## Crystals of space group P-6m2: Fermi velocity and density of states near the Fermi level

For 8 crystals of space group P-6m2, the Fermi velocity and density of states near the Fermi level were calculated with r2SCAN+SOC, using the unnamed code. The results are collected in the table that follows.

```
crystal  mean Fermi velocity (×10⁵ m/s)  DOS within 0.2 eV of the Fermi level (states/eV per atom)
InBiS2                              4.0                                                        0.2
TiTaCu2                             2.7                                                        1.0
TiTaC2                              6.3                                                        0.3
HfTaCu2                             2.9                                                        0.8
Fe2SeS                              2.6                                                        0.9
BaPdAs                              4.8                                                        0.6
SrAlGe                              6.2                                                        0.4
TaInS2                              5.3                                                        0.3
```

The spread in density of states near the Fermi level is bounded by InBiS2, at 0.2 states/eV per atom, and TiTaCu2, at 1.0 states/eV per atom. The table points to an inverse tendency: the Fermi velocity mostly declines as the density of states near the Fermi level grows. The tendency does not hold everywhere. For SrAlGe, the density of states near the Fermi level is 0.4 states/eV per atom, above the 0.2 states/eV per atom of InBiS2, but the Fermi velocity of SrAlGe, 6.2 ×10⁵ m/s, is higher than that of InBiS2, 4.0 ×10⁵ m/s.